# Volume per atom, band gap, lattice parameter b and density of crystals of space group Pm that contain nitrogen

This entry collects 15 crystals of space group Pm that contain nitrogen. For each one I list the volume per atom, band gap, lattice parameter b and density, calculated in Quantum ESPRESSO 7.5 at the PBE level.

```
crystal       volume per atom (Å³)  band gap (eV)   b (Å)  density (g/cm³)
K2PH4N                      18.742          2.095  4.3219            1.409
YAl2BN4                     12.329          1.938  3.3766            3.531
Si2GeN4                     11.304          3.517  2.9877            3.879
Ga4AsP2N                    18.879          0.000  3.7720            4.725
YAl2InN4                    13.455          1.086  3.3840            4.840
Nb3Ga3N8                    14.339          1.606  3.3473            4.963
Ge5SnN8                     13.429          1.319  3.1717            5.246
AlGa2InAs2N2                18.095          0.000  3.6357            5.266
Ga3AlN4                     11.484          2.229  3.1961            5.281
AlIn2AsN4                   14.649          0.305  3.3280            5.492
LaLuY2N3F3                  15.686          1.630  3.6395            6.253
Zr3TiNb2N6                  11.284          0.000  3.1636            7.253
Nb4CN3                      12.022          0.000  3.0979            7.349
Hf2Ti3Mo3N8                 10.489          0.000  3.0479            8.909
Hf2CN                       12.181          0.000  3.2573           13.053
```

- K2PH4N has the largest lattice parameter b in the table (4.3219 Å), and Si2GeN4 has the smallest lattice parameter b (2.9877 Å).
- As a rough rule, a larger volume per atom comes with a larger lattice parameter b in these crystals.
- One exception is Ge5SnN8: its volume per atom is larger than that of Hf2CN (13.429 Å³ against 12.181 Å³), yet its lattice parameter b is smaller (3.1717 Å against 3.2573 Å).

Keep in mind that PBE volumes are usually somewhat larger than measured, so the densities are somewhat too low.